Density of states near the Fermi level and work function for a set of films with (110) faces

Using GPAW and PBE, we calculated the density of states near the Fermi level and work function of 20 films with (110) faces, and the table that follows lists them for each crystal. All calculations start from structures that were relaxed with PBEsol in a previous step.

```
crystal          crystal structure                     film  DOS within 0.2 eV of the Fermi level (states/eV per atom)  work function (eV)
HfTiC2(110)                 P4/mmm                    6.7 Å                                                      0.201                 4.1
AlCu(110)                   P4/mmm                    9.8 Å                                                      0.379                 4.4
Nb3WC4(110)                      –   13 Å, W at the surface                                                      0.382                 4.7
CuSn4(110)                    Ccce                    8.3 Å                                                      0.400                 4.0
Li2AlAg(110)                 F-43m                    6.6 Å                                                      0.417                 3.7
PtSn4(110)                    Ccce                    8.4 Å                                                      0.460                 4.1
AlNi(110)                        –  12 Å, Al at the surface                                                      0.476                 4.8
AlCu2Ir(110)                     –   8 Å, Ir at the surface                                                      0.494                 4.9
Ta2VC3(110)                 I4/mmm                    6.5 Å                                                      0.518                 3.6
Co3Mo2Si10(110)                  –  10 Å, Mo at the surface                                                      0.521                 4.8
Ta3Al2In(110)                    –  12 Å, In at the surface                                                      0.522                 4.0
TaAl(110)                        –  12 Å, Al at the surface                                                      0.543                 4.1
TiWSi2Ge2(110)                F222                    4.1 Å                                                      0.548                 4.2
Zn2GaInNi4(110)                  –   8 Å, In at the surface                                                      0.549                 4.4
CoSi(110)                CsCl type                   11.7 Å                                                      0.567                 4.8
Al2CoIr(110)               Heusler                    8.3 Å                                                      0.612                 4.9
Zn2GaNi4Si(110)                  –   8 Å, Si at the surface                                                      0.615                 4.8
TiAuPt2(110)                     –   8 Å, Ti at the surface                                                      0.857                 4.8
ScNbGa2(110)                P4/mmm                    6.1 Å                                                      0.928                 3.8
Ti(110)                        fcc                   11.5 Å                                                      1.557                 3.3
```

If you compare the density of states near the Fermi level with the work function, you will not find a consistent pattern in this table. For the 4 crystals in the table that contain titanium, the density of states near the Fermi level averages 0.791 states/eV per atom. The other crystals have a mean density of states near the Fermi level of 0.524 states/eV per atom.